## Survey of crystals that contain chromium: maximum atomic spin moments

For 9 crystals that contain chromium, the maximum atomic spin moments were calculated with PBE+U, using SIESTA 5.4.2. The table collects the results. All calculations start from structures that had been relaxed with PBE. The column of mean atomic masses is derived from the formulas rather than computed.

```
crystal     structure  max. spin moment of an atom (μB)  mean atomic mass (u)
YCrO3            R-3c                              2.72                 37.78
BaCrO2         P4/mmm                              3.47                 55.33
SrNbCrGeO6      F-43m                              2.77                 40.11
SrNbCrSnO6      F-43m                              2.80                 44.72
CrSbO3            R32                              3.01                 44.35
Li2CrO3          C2/c                              2.07                 18.98
Cr2BiSbO6          R3                              3.00                 53.07
CrBiO3            R32                              2.98                 61.79
SrNbCrPbO6      F-43m                              2.81                 53.57
```

The largest maximum atomic spin moment belongs to BaCrO2 (3.47 μB), the smallest maximum atomic spin moment to Li2CrO3 (2.07 μB). There is a tendency for the maximum atomic spin moment to be larger in crystals whose mean atomic mass is higher. SrNbCrPbO6 and CrSbO3 go against the tendency. With 53.57 u against 44.35 u, the mean atomic mass of SrNbCrPbO6 is higher, while its maximum atomic spin moment, 2.81 μB, is smaller than that of CrSbO3, 3.01 μB. Changing one element down its group gives the series SrNbCrGeO6 2.77 μB, SrNbCrSnO6 2.80 μB, SrNbCrPbO6 2.81 μB, in which the maximum atomic spin moment rises at each step.